Density and formation energy of crystals of four elements

This table gives density and formation energy for 14 crystals of four elements. The values are not measured. They were calculated with PET-MAD-S 1.6, using UPET. The mean atomic mass follows from the chemical formula alone, so it is not a calculated result.

| crystal | structure | density (g/cm³) | formation energy (eV/atom) | mean atomic mass (u) |
|---|---|---|---|---|
| ZrSi4GeN8 | I-4 | 4.29 | -1.0198 | 27.7 |
| Al2GaSb2As | Imm2 | 4.52 | -0.3237 | 73.7 |
| Zr2PtSnS8 | C2/m | 4.53 | -1.0988 | 62.7 |
| YScAl3N5 | Imm2 | 4.57 | -1.4824 | 28.5 |
| ScGaAsN | P3m1 | 4.65 | -1.0487 | 50.9 |
| YScAl2N4 | R-3m | 4.79 | -1.6091 | 30.5 |
| ZnCdPF | P-6m2 | 5.11 | -1.0561 | 56.9 |
| CsSnPbI5 | Fmmm | 5.30 | -1.0842 | 136.7 |
| AlGaIn4Sb6 | Cm | 5.40 | -0.2289 | 107.2 |
| AlGaHgSe4 | I-4 | 5.55 | -0.7216 | 87.6 |
| ZnGaAuSe3 | Cm | 6.55 | -0.5205 | 94.8 |
| Hg2Sn2Te3S | Pmmm | 7.69 | -0.2035 | 131.7 |
| HfTiNb2N4 | P2/m | 9.08 | -1.5552 | 58.5 |
| VPtIrRe | Pmm2 | 18.34 | -0.4079 | 156.1 |

The density and the mean atomic mass tend to rise together: a higher density usually goes with a higher mean atomic mass. Compare HfTiNb2N4 and CsSnPbI5. HfTiNb2N4 has the higher density, 9.08 g/cm³ against 5.30 g/cm³. Its mean atomic mass, however, is lower: 58.5 u against 136.7 u.

The volume per atom explains the result. For CsSnPbI5 it is 42.8 Å³, and for HfTiNb2N4 it is 10.7 Å³. Because density equals mean atomic mass over volume per atom, the larger volume makes CsSnPbI5 the less dense crystal, although its atoms are heavier. Among these crystals, the density ranges from 4.29 g/cm³ for ZrSi4GeN8 to 18.34 g/cm³ for VPtIrRe.